Minimum direct gaps calculated for crystals that contain sulfur

We calculated the minimum direct gaps of 6 crystals that contain sulfur with rVV10, using VASP, and collect the results in the table below. The crystal structures used in these calculations had been relaxed beforehand with r2SCAN+D3(BJ). The mean atomic mass is determined by the composition and is therefore not an outcome of the calculations.

```json
[
  {"crystal": "Bi3SbTe4S2", "structure": "Cm", "mean atomic mass (u)": 132.32, "minimum direct gap (eV)": 0.3},
  {"crystal": "In4TeSe2S", "structure": "Cm", "mean atomic mass (u)": 97.11, "minimum direct gap (eV)": 0.3},
  {"crystal": "HfPt2S6", "structure": "P-31m", "mean atomic mass (u)": 84.56, "minimum direct gap (eV)": 1.2},
  {"crystal": "Sn4Se5S3", "structure": "Cm", "mean atomic mass (u)": 80.49, "minimum direct gap (eV)": 0.8},
  {"crystal": "WMo3Se4S4", "structure": "R3m", "mean atomic mass (u)": 76.32, "minimum direct gap (eV)": 1.5},
  {"crystal": "Nb2SeS3Br4", "structure": "Cm", "mean atomic mass (u)": 68.06, "minimum direct gap (eV)": 1.2}
]
```

For the majority of entries, a crystal whose minimum direct gap is larger than that of another has a lower mean atomic mass. For HfPt2S6 and Sn4Se5S3 the trend is reversed: HfPt2S6 has the larger minimum direct gap of the two (1.2 eV against 0.8 eV), while its mean atomic mass is higher (84.56 u against 80.49 u). It should be kept in mind that such calculations do not establish whether every one of these crystals can be synthesised, and several exist only on paper.